**Crystals of space group Pmc2_1: density and Young's modulus**

The table below lists the density and Young's modulus of 8 crystals of space group Pmc2_1, calculated with PET-OMAD-S in UPET 0.3.1.

```
crystal       density (g/cm³)  Young's modulus (GPa)
ZrTaSi2                   8.5                 245.83
ZrNbSi2                   6.2                 240.39
ZrVSi2                    5.4                 230.58
GaInN2                    6.6                 186.16
PdIrGe2                  11.8                 155.37
PdPtGe2                  11.6                 136.22
NbWO5                     5.1                  56.07
AgAuHg2Te2I2              7.7                  22.77
```

At the upper end of the density values is PdIrGe2 with 11.8 g/cm³. At the lower end is NbWO5 with 5.1 g/cm³. I see no clear relation between the Young's modulus and the density in this table. Along ZrVSi2 5.4 g/cm³, ZrNbSi2 6.2 g/cm³, ZrTaSi2 8.5 g/cm³, where a single element moves down its group, each step gives a larger density.